Surface energy, electron affinity and band gap of films with (010) faces

Below are the surface energy, electron affinity and band gap of 15 films with (010) faces. The calculations used PBEsol as implemented in VASP 6.6.1.

```
crystal,crystal structure,film,surface energy (J/m²),electron affinity (eV),band gap (eV)
In2CuAuO4(010),C2/m,5.0 Å,0.98,4.398,0.3
Al2In3As4N(010),R3m,6.0 Å,0.62,4.606,0.4
PdSeS(010),P2_1/c,5.7 Å,0.41,4.678,0.5
CaLiN(010),Pnma,5.4 Å,1.15,2.702,0.6
Al2In2AsN3(010),Cm,7.0 Å,0.89,4.331,0.9
CdSb(010),Pbca,4.1 Å,0.35,3.603,0.9
Ga2In3AsP4(010),Imm2,8.1 Å,0.70,4.094,0.9
GaIn2AsP2(010),Imm2,8.2 Å,0.68,4.047,1.0
MgPbS2(010),Pmmn,17.1 Å,0.19,3.162,1.4
Ga3In2As5(010),Cm,4.1 Å,0.50,3.680,1.5
MgCd2Te2Se(010),Cm,9.0 Å,0.31,3.876,1.8
MgCd2S3(010),Imm2,18.4 Å,0.45,4.427,1.9
Na2CdSnSe4(010),C2/m,4.0 Å,0.20,3.550,2.1
Li2AlGaO4(010),C2/m,5.7 Å,1.79,3.120,3.1
NbAlO4(010),Pnc2,4.6 Å,1.22,4.878,3.9
```

In this table the band gap and the electron affinity show no clear relation. NbAlO4(010) has the largest electron affinity in the table, 4.878 eV, and CaLiN(010) has the smallest electron affinity, 2.702 eV.